# Volume per atom and density for a set of crystals of space group F222 that contain gallium

The table below lists the volume per atom and density of 7 crystals of space group F222 that contain gallium, all calculated with PBEsol in VASP.

```
crystal        volume per atom (Å³)  density (g/cm³)
AlGa2Sb2As                    21.41              6.3
ScNbGa4                       16.92              6.8
MgGaIn2                       22.03              6.1
ScTaGa2As2                    16.59              8.6
Mg2GaIn                       20.71              4.7
YTaGa2As2                     17.80              8.7
RbGa2TlTe2Se2                 28.78              6.1
```

- There is a general tendency for the density to be lower where the volume per atom is larger, with some exceptions.
- One pair that goes against the trend is MgGaIn2 and Mg2GaIn. The volume per atom is 22.03 Å³ for MgGaIn2 and 20.71 Å³ for Mg2GaIn, while the density is 6.1 g/cm³ and 4.7 g/cm³, so the density of MgGaIn2 is higher despite its larger volume per atom.
- Compared with Mg2GaIn, the crystal MgGaIn2 has more volume per atom, yet it is denser. This comes down to atomic mass: the mean is 80.92 u for MgGaIn2 and 58.29 u for Mg2GaIn, and because density is mean atomic mass divided by volume per atom, the heavier atoms more than make up for the larger volume.
- The density spans from 4.7 g/cm³ for Mg2GaIn up to 8.7 g/cm³ for YTaGa2As2.

Keep in mind that this kind of calculation says nothing about whether every one of these crystals can be made. Some are known only on paper.